For each of the 7 sheets that contain oxygen below, the mean nearest-neighbour distance and band gap were calculated with PBE, using GPAW 26.7.0.

<table>
<tr><th>crystal</th><th>mean nearest-neighbour distance (Å)</th><th>band gap (eV)</th></tr>
<tr><td>CuGeO2</td><td>1.980</td><td>0.00</td></tr>
<tr><td>Bi2Te2O</td><td>2.824</td><td>0.97</td></tr>
<tr><td>CuSnO2</td><td>2.031</td><td>0.00</td></tr>
<tr><td>CuPbO2</td><td>2.063</td><td>0.00</td></tr>
<tr><td>As4Se3S2O</td><td>2.320</td><td>1.01</td></tr>
<tr><td>Zn4Ge3PbO8</td><td>2.036</td><td>1.78</td></tr>
<tr><td>Ge3SnO4</td><td>1.974</td><td>2.71</td></tr>
</table>

The mean nearest-neighbour distance is largest for Bi2Te2O, at 2.824 Å, and smallest for Ge3SnO4, at 1.974 Å. Knowing the mean nearest-neighbour distance of a crystal in this set gives little indication of its band gap.